## Table of change in volume per atom, substitution energy and distance to the site's neighbours for sulfur-doped crystals

The change in volume per atom, substitution energy and distance to the site's neighbours in the following table are calculated values. They were obtained with SevenNet-0+D3(BJ) in SevenNet for 8 sulfur-doped crystals.

```
crystal,crystal structure,defect,change in volume (%),substitution energy (eV),mean distance to neighbours (Å)
Sb2TeSe2,R3m,"S-doped, cell of 35 atoms",-0.49,-0.1,2.9220
As2Te3,R-3m,"S-doped, cell of 35 atoms",-0.29,0.4,3.0555
HfSn3O8,C2/m,"S-doped, cell of 24 atoms",3.58,4.0,2.3667
SbOF,Pnma,"S-doped, cell of 24 atoms",3.72,3.5,2.3779
Sb4Te5Se,R3m,"S-doped, cell of 40 atoms",-0.32,0.1,2.7316
YSc5In2N8,R3m,"S-doped, cell of 48 atoms",2.27,0.6,2.5060
BiTe,P-3m1,"S-doped, cell of 36 atoms",-1.10,-0.3,2.7873
In6SbAs5,P3m1,"S-doped, cell of 36 atoms",-0.21,-0.6,2.6283
```

Of all crystals in the table, S-doped HfSn3O8 has the highest substitution energy (4.0 eV), and S-doped In6SbAs5 has the lowest substitution energy (-0.6 eV). In most cases, the crystals whose substitution energy is higher are also those whose change in volume per atom is larger. One exception is S-doped Sb2TeSe2, whose substitution energy of -0.1 eV is higher than the -0.6 eV of S-doped In6SbAs5, whilst its change in volume per atom, -0.49 %, is smaller than -0.21 %. On average, the substitution energy is 0.0 eV for the 4 crystals that contain tellurium. For the remaining crystals it is 1.9 eV. All defects here carry no charge. Their energies refer to atoms exchanged with the pure elements.